For 10 crystals of four elements, the table gives the minimum optical phonon frequency, bulk modulus, elastic constant C13 and Poisson's ratio. These values come from calculations with PET-OMAD-S, carried out in UPET.

```
crystal     structure  min. optical phonon at Γ (cm⁻¹)  bulk modulus (GPa)  C13 (GPa)  Poisson's ratio
ZrTiTaAl5      P4/mmm                              133                 110       67.3             0.25
Al4SbAsN2       P-42m                              108                 101       76.2             0.36
Zr2HfNbN4       P-6m2                               99                 249      147.1             0.26
TaWMoN3          P3m1                               98                 336      238.2             0.31
ScGaIn2N4        R-3m                               89                 188       95.2             0.28
Cu2GeSnP4         I-4                               85                  84       75.7             0.39
Hf2TiNb2N5       I4mm                               78                 274      119.2             0.27
YSc4In2N7         R3m                               68                 186       95.2             0.25
GaIn2Sb2P       I-4m2                               45                  50       39.2             0.29
ZnGa4As4S         R3m                               41                  65       32.0             0.26
```

There is a tendency here: where the bulk modulus is higher, the elastic constant C13 is mostly higher as well. The tendency does not always hold. For ZrTiTaAl5 the bulk modulus is 110 GPa, for Al4SbAsN2 it is 101 GPa. The elastic constant C13 of ZrTiTaAl5 is 67.3 GPa, which is lower than the 76.2 GPa of Al4SbAsN2. Of all the crystals listed, TaWMoN3 has the highest elastic constant C13 (238.2 GPa) and ZnGa4As4S the lowest (32.0 GPa).